### Table of density of states near the Fermi level, density and volume per atom for crystals that contain zirconium

For 9 crystals that contain zirconium, the density of states near the Fermi level, density and volume per atom were calculated with r2SCAN using VASP 6.6.1, and the results are collected below. The mean atomic mass in the table is not a calculated result. It follows directly from the formula.

```
crystal       structure  mean atomic mass (u)  DOS within 0.2 eV of the Fermi level (states/eV per atom)  density (g/cm³)  volume per atom (Å³)
ZrTiC2           P4/mmm                    41                                                       0.13              5.8                  11.7
ZrSiCN           P4/mmm                    36                                                       0.16              5.4                  11.2
ZrSi3Ge2C2         Cmm2                    43                                                       0.19              4.4                  16.2
ZrNbPb2O6          P4mm                    69                                                       0.25              8.1                  14.2
ZrHf2CN2          P-3m1                    81                                                       0.26             11.3                  12.0
ZrHfTiN3           I4mm                    60                                                       0.33              8.9                  11.2
ZrV3C4             R-3m                    37                                                       0.48              6.1                   9.9
ScZrInC           P-6m2                    66                                                       0.55              5.9                  18.5
ZrTa2       cubic Laves                   151                                                       2.12             12.4                  20.2
```

The largest volume per atom belongs to ZrTa2, and the smallest to ZrV3C4. A higher mean atomic mass tends to come with a larger volume per atom in this table. ZrHf2CN2 does not fit this tendency. Its mean atomic mass is higher than that of ZrSi3Ge2C2 (81 u against 43 u), yet its volume per atom is smaller (12.0 Å³ against 16.2 Å³). For the 3 crystals that contain nitrogen, the mean volume per atom is 11.5 Å³, while the other crystals average 15.1 Å³.